# Calculated formation energy, volume per atom and density of crystals of space group Amm2 that contain arsenic

The table below lists the formation energy, volume per atom and density of 15 crystals of space group Amm2 that contain arsenic, calculated with PET-OMAD-S in UPET. The mean atomic mass requires no calculation of the crystal, as it is fixed by the chemical formula.

| crystal | formation energy (eV/atom) | mean atomic mass (u) | volume per atom (Å³) | density (g/cm³) |
|---|---|---|---|---|
| In4Sb3As | -0.09 | 112 | 32.9 | 5.7 |
| Al2In2Sb3As | -0.13 | 90 | 30.0 | 5.0 |
| Al2In2SbAs3 | -0.23 | 79 | 26.9 | 4.9 |
| Ga2In2SbAs3 | -0.18 | 89 | 26.9 | 5.5 |
| In4AsP3 | -0.20 | 78 | 26.1 | 5.0 |
| Al5In3As8 | -0.33 | 67 | 24.7 | 4.5 |
| GaIn3AsP3 | -0.23 | 73 | 24.7 | 4.9 |
| Al2In2As3P | -0.32 | 67 | 24.7 | 4.5 |
| Al3BSb2As2 | -0.01 | 61 | 23.1 | 4.4 |
| Y2GaSn2As | -0.69 | 93 | 23.0 | 6.7 |
| Ga4As3P | -0.33 | 67 | 22.0 | 5.0 |
| Al4AsP3 | -0.53 | 34 | 21.0 | 2.7 |
| Ga4AsP3 | -0.37 | 56 | 20.7 | 4.5 |
| Ta2AsP | -0.69 | 117 | 16.3 | 11.9 |
| Al3B3AsN5 | -0.41 | 22 | 11.4 | 3.1 |

No crystal in the table exceeds the volume per atom of In4Sb3As, which is 32.9 Å³, and none falls below that of Al3B3AsN5, which is 11.4 Å³. In general, the volume per atom is larger where the formation energy is higher, with some exceptions.

One departure from the trend concerns Al3BSb2As2 and Al2In2SbAs3. With a formation energy of -0.01 eV/atom, Al3BSb2As2 lies above Al2In2SbAs3 at -0.23 eV/atom, but its volume per atom, 23.1 Å³, is smaller than that of Al2In2SbAs3, 26.9 Å³. Another exception is found for Ga4AsP3 and Y2GaSn2As. Although Ga4AsP3 has the higher formation energy, at -0.37 eV/atom against -0.69 eV/atom, its volume per atom of 20.7 Å³ is smaller than the 23.0 Å³ obtained for Y2GaSn2As.